**Calculated surface energy and mean nearest-neighbour distance for films with (110) faces that contain sulfur**

For 16 films with (110) faces that contain sulfur, the surface energy and mean nearest-neighbour distance were computed at the PET-OMat-S level with UPET. The values are given in the table.

| crystal | crystal structure | film | surface energy (J/m²) | mean nearest-neighbour distance (Å) |
|---|---|---|---|---|
| CrS2(110) | I-42d | 5.4 Å | -0.07 | 2.2481 |
| Pb4Se3S(110) | P4/mmm | 6.0 Å | 0.10 | 2.7920 |
| Pb5Se4S(110) | I4/mmm | 12.1 Å | 0.13 | 2.8578 |
| Pb2TeS(110) | P4/mmm | 9.5 Å | 0.15 | 3.0066 |
| HgS(110) | zinc blende | 12.5 Å | 0.16 | 2.5260 |
| SnS(110) | Pnma | 3.8 Å | 0.20 | 2.5868 |
| Pb3SeS2(110) | I4/mmm | 9.0 Å | 0.22 | 2.9362 |
| Cd3SeS2(110) | Cmc2_1 | 6.3 Å | 0.30 | 2.5313 |
| HfSnS4(110) | Imma | 10.3 Å | 0.34 | 2.4640 |
| AgGaS2(110) | I-42d | 6.1 Å | 0.35 | 2.3032 |
| ZnS(110) | zinc blende | 9.5 Å | 0.42 | 2.3114 |
| SnS2(110) | I-42d | 10.1 Å | 0.49 | 2.3728 |
| ReMoTe2S2(110) | Imm2 | 5.0 Å | 0.55 | 2.4838 |
| NiS(110) | rock salt | 9.9 Å | 0.58 | 2.2673 |
| BaS(110) | rock salt | 6.7 Å | 0.70 | 3.1506 |
| V5S4(110) | I4/m | 6.3 Å | 0.76 | 2.3647 |

The largest mean nearest-neighbour distance in the table was found for BaS(110), at 3.1506 Å, and the smallest for CrS2(110), at 2.2481 Å. We found no systematic connection between the surface energy and the mean nearest-neighbour distance here.